### Calculated density of states near the Fermi level and Fermi velocity for crystals of two elements

Using GPAW with LDA, we calculated the density of states near the Fermi level and Fermi velocity of 16 crystals of two elements. The table summarises these values. Before these calculations, the structures were relaxed with a different method, rev-vdW-DF2.

| crystal | structure | DOS within 0.2 eV of the Fermi level (states/eV per atom) | mean Fermi velocity (×10⁵ m/s) |
|---|---|---|---|
| GaTe | rock salt | 0.418 | 11.0 |
| SiC | WC type | 0.293 | 10.8 |
| PtTe | R-3m | 0.489 | 7.7 |
| SnSe | NiAs type | 0.184 | 6.2 |
| WAs2 | I4/mmm | 0.704 | 5.2 |
| SiC | rock salt | 0.153 | 5.1 |
| CrTe2 | P-3m1 | 0.534 | 4.9 |
| WGe2 | I4/mmm | 0.303 | 4.7 |
| WC | R3m | 0.427 | 4.4 |
| NiSe | NiAs type | 0.654 | 4.0 |
| TaC | R3m | 0.358 | 3.2 |
| NbC | R3m | 0.448 | 3.0 |
| ReTe2 | R3m | 0.835 | 2.5 |
| PdBr2 | R-3m | 1.600 | 2.4 |
| CuCl2 | R-3m | 1.165 | 1.5 |
| FeBr2 | P-3m1 | 1.010 | 1.1 |

Crystals with a higher density of states near the Fermi level mostly have a lower Fermi velocity, although this is a tendency rather than a strict rule. An exception appears with WAs2 and TaC. The Fermi velocity of WAs2 is higher (5.2 ×10⁵ m/s, against 3.2 ×10⁵ m/s for TaC), even though WAs2 has the higher density of states near the Fermi level (0.704 states/eV per atom, against 0.358 states/eV per atom). GaTe and SiC (rock salt) form a further exception. The density of states near the Fermi level of GaTe is higher (0.418 states/eV per atom against 0.153 states/eV per atom for SiC (rock salt)), while the Fermi velocity of GaTe is higher, with 11.0 ×10⁵ m/s against 5.1 ×10⁵ m/s. Averaged over the 5 crystals that contain carbon, the density of states near the Fermi level is 0.336 states/eV per atom, compared with 0.718 states/eV per atom for the remaining crystals.